## Computed minimum optical phonon frequency, transverse speed of sound, formation energy and bulk modulus of crystals of space group Amm2

The table below contains 13 crystals of space group Amm2. For each of them it gives the minimum optical phonon frequency, transverse speed of sound, formation energy and bulk modulus, which were calculated with PBEsol using Quantum ESPRESSO 7.5.

```
crystal	min. optical phonon at Γ (cm⁻¹)	transverse speed of sound (km/s)	formation energy (eV/atom)	bulk modulus (GPa)
HfPN3	74.2	3.34	-1.005	175.78
TiSi3C4	184.9	5.77	-0.127	203.30
HfSi3C4	130.4	4.01	-0.043	190.52
Al4P3N	91.8	4.43	-0.595	97.67
ZrPN3	66.2	3.92	-0.937	169.90
MgZnCd2Se4	34.7	1.86	-0.734	53.64
GaIn3P4	52.5	2.77	-0.236	69.74
Li2TaNbO6	64.0	1.83	-2.548	73.73
RbKCu2O4	76.6	2.11	-1.057	36.55
ZrSi3C4	146.7	4.59	-0.014	187.60
Al4As3P	70.9	3.48	-0.466	75.33
Al4AsP3	81.5	4.04	-0.538	83.03
CsRbCu2O4	61.5	1.80	-1.056	34.10
```

The transverse speed of sound and the minimum optical phonon frequency tend to go together in this table: a higher transverse speed of sound usually comes with a higher minimum optical phonon frequency. ZrPN3 and RbKCu2O4 go against this tendency. The transverse speed of sound of ZrPN3 (3.92 km/s) is higher than that of RbKCu2O4 (2.11 km/s), yet its minimum optical phonon frequency (66.2 cm⁻¹) is lower than the minimum optical phonon frequency of RbKCu2O4 (76.6 cm⁻¹). Another case is MgZnCd2Se4, whose transverse speed of sound of 1.86 km/s is higher than the 1.80 km/s of CsRbCu2O4, while its minimum optical phonon frequency, 34.7 cm⁻¹, is lower than the 61.5 cm⁻¹ of CsRbCu2O4. TiSi3C4 has the highest transverse speed of sound in this set, 5.77 km/s, while CsRbCu2O4 has the lowest, 1.80 km/s. The series TiSi3C4 5.77 km/s, ZrSi3C4 4.59 km/s, HfSi3C4 4.01 km/s replaces one element by the next heavier member of its group each time. The transverse speed of sound decreases at each step.